The following table gives 10 crystals that contain aluminium together with their densities of states near the Fermi level, as obtained from LAK calculations run in VASP. Keep in mind that a different method, r2SCAN, was used to relax the crystal structures before these calculations were done. The mean atomic mass was not obtained from the calculations but simply worked out from each formula.

```
crystal     structure  DOS within 0.2 eV of the Fermi level (states/eV per atom)  mean atomic mass (u)
Al5CoCu            Cm                                                      0.308                    37
BaAl4          I4/mmm                                                      0.236                    49
CrAl2FeCo4       R-3m                                                      0.576                    50
Al6CuIr         P-6m2                                                      0.300                    52
Al5CuIr            Cm                                                      0.282                    56
ScAl2GaAs4     I4/mmm                                                      0.314                    59
TiNbAl2Ru4     P4/mmm                                                      0.609                    75
TaAl2            Cmmm                                                      0.410                    78
Al5W3            Pmmm                                                      0.450                    86
Be2AlGaIr4       R-3m                                                      0.219                   110
```

At one end of the range is TiNbAl2Ru4, whose density of states near the Fermi level is highest in the table at 0.609 states/eV per atom, and at the other end is Be2AlGaIr4, whose density of states near the Fermi level is lowest, at 0.219 states/eV per atom. There is no obvious tendency connecting density of states near the Fermi level and mean atomic mass in this table, so one cannot be used to guess the other. The 3 crystals that contain iridium have a mean density of states near the Fermi level of 0.267 states/eV per atom, while the rest average 0.415 states/eV per atom.